This table gives the Debye temperature, elastic constant C12, elastic constant C11 and Young's modulus of 12 crystals that contain nitrogen as calculated with MACE-MPA-0 in MACE.

| crystal | structure | elastic Debye temperature (K) | C12 (GPa) | C11 (GPa) | Young's modulus (GPa) |
|---|---|---|---|---|---|
| HfTi2CN2 | I4mm | 700.9 | 178.37 | 525.1 | 441 |
| TaCrWN3 | P3m1 | 476.2 | 200.54 | 477.7 | 318 |
| Ta2WN3 | P-62m | 344.2 | 365.77 | 463.2 | 214 |
| TiAlN2 | P4/mmm | 874.5 | 120.76 | 458.4 | 357 |
| ZrTi2TaN4 | P4mm | 555.2 | 249.25 | 439.1 | 292 |
| VBeN2 | P6_3/mmc | 742.6 | 290.66 | 428.6 | 245 |
| ZrCrN2 | P4/mmm | 588.0 | 170.65 | 372.1 | 262 |
| Zr3HfCr2N6 | P-3m1 | 548.9 | 84.71 | 357.6 | 275 |
| AlGa2In2N5 | R-3m | 578.4 | 142.46 | 356.2 | 272 |
| TaMo5N6 | P3m1 | 290.9 | 187.84 | 271.7 | 95 |
| AlIn3N4 | P3m1 | 424.0 | 91.45 | 202.1 | 153 |
| MgSnN2 | I-42d | 467.0 | 116.78 | 176.8 | 151 |

As a rule, where the elastic constant C11 is higher, the Young's modulus is higher too. The elastic constant C11 of Ta2WN3 is higher than that of Zr3HfCr2N6, 463.2 GPa compared with 357.6 GPa, and still its Young's modulus is lower: 214 GPa for Ta2WN3, 275 GPa for Zr3HfCr2N6. A further exception is VBeN2: its elastic constant C11 of 428.6 GPa is higher than that of AlGa2In2N5 (356.2 GPa), yet its Young's modulus of 245 GPa is lower than that of AlGa2In2N5, which is 272 GPa.